**Point defects in crystals that contain tellurium: density of states near the Fermi level and maximum atomic spin moment**

The density of states near the Fermi level and maximum atomic spin moment of 7 point defects in crystals that contain tellurium were calculated with rVV10 in VASP 6.6.1 and are tabulated below.

| crystal | crystal structure | defect | DOS within 0.4 eV of the Fermi level (states/eV per atom) | max. spin moment of an atom (μB) |
|---|---|---|---|---|
| VWTe2Se2 | P-6m2 | As-doped, cell of 24 atoms | 0.4 | 0.692 |
| TiMoTe4 | P-6m2 | 25% V | 0.4 | 1.189 |
| ZrMo3Te8 | Pm | Fe-doped, cell of 24 atoms | 0.6 | 1.595 |
| Hf5Te3Se7 | P3m1 | V-doped, cell of 45 atoms | 0.3 | 1.613 |
| TiVP2Te6 | C2 | 25% Se | 0.6 | 1.880 |
| TaMnTe2Se2 | P-6m2 | Mg-doped, cell of 24 atoms | 0.6 | 2.502 |
| GaTe | P6_3/mmc | Fe-doped, cell of 32 atoms | 0.2 | 2.904 |

Fe-doped GaTe has the largest maximum atomic spin moment in the table, at 2.904 μB, and As-doped VWTe2Se2 the smallest, at 0.692 μB. Across the table, density of states near the Fermi level does not follow maximum atomic spin moment in any evident way. The maximum atomic spin moment of Fe-doped ZrMo3Te8 (1.595 μB) is close to that of V-doped Hf5Te3Se7 (1.613 μB), while the density of states near the Fermi level is 0.6 states/eV per atom and 0.3 states/eV per atom respectively.